Set out below are the Debye temperature and lattice parameter a of 7 crystals of space group F-43m that contain osmium. Every value was calculated with UPET, using PET-MAD-S 1.6.

```
crystal  elastic Debye temperature (K)  a (Å)
LuYCuOs                          228.4  6.758
LuYAgOs                          213.0  6.918
YMgScOs                          258.7  6.883
LaYMgOs                          188.2  7.217
LuYMgOs                          212.9  6.988
LuYAuOs                          204.5  6.904
LuYZnOs                          223.6  6.830
```

- The lattice parameter a and the Debye temperature broadly move in opposite directions: where the one is larger, the other is usually lower.
- Compare LuYAgOs with LuYAuOs: the lattice parameter a is larger for LuYAgOs (6.918 Å, against 6.904 Å), whereas the Debye temperature is higher (213.0 K, against 204.5 K).
- Down the group, the Debye temperature decreases steadily: LuYCuOs 228.4 K, LuYAgOs 213.0 K, LuYAuOs 204.5 K.
- The Debye temperature ranges from 188.2 K for LaYMgOs to 258.7 K for YMgScOs.